Below are 10 crystals that contain oxygen. For each, the minimum direct gap and formation energy are given. The values come from AM05 calculations in SIESTA.

```
crystal     structure  minimum direct gap (eV)  formation energy (eV/atom)
Sc2Si2O7         C2/m                      4.6                     -3.1829
Mg4Al6SO12      I-43m                      4.1                     -2.7741
ZrHfO4           P2_1                      4.1                     -3.5450
Nb2O5            Pmmn                      2.8                     -2.7485
TiSnPb2O6        I4mm                      2.5                     -1.8671
NbInO4          I-4m2                      2.3                     -2.2579
Li2NbBiO6         R-3                      1.3                     -1.8151
TaVO5            P2/m                      1.1                     -2.5162
CdSnO3            R-3                      1.0                     -1.3943
K2ZnO2           Immm                      0.7                     -1.2070
```

As a rule, the minimum direct gap is smaller where the formation energy is higher. The rule is not strict. Not every pair fits. For TiSnPb2O6 the formation energy is -1.8671 eV/atom and the minimum direct gap is 2.5 eV. For TaVO5 they are -2.5162 eV/atom and 1.1 eV. The minimum direct gap of TiSnPb2O6 is larger, although its formation energy is higher. The largest minimum direct gap belongs to Sc2Si2O7, at 4.6 eV. The smallest minimum direct gap belongs to K2ZnO2, at 0.7 eV. The calculations describe each crystal but not its preparation. Some of these crystals are purely theoretical.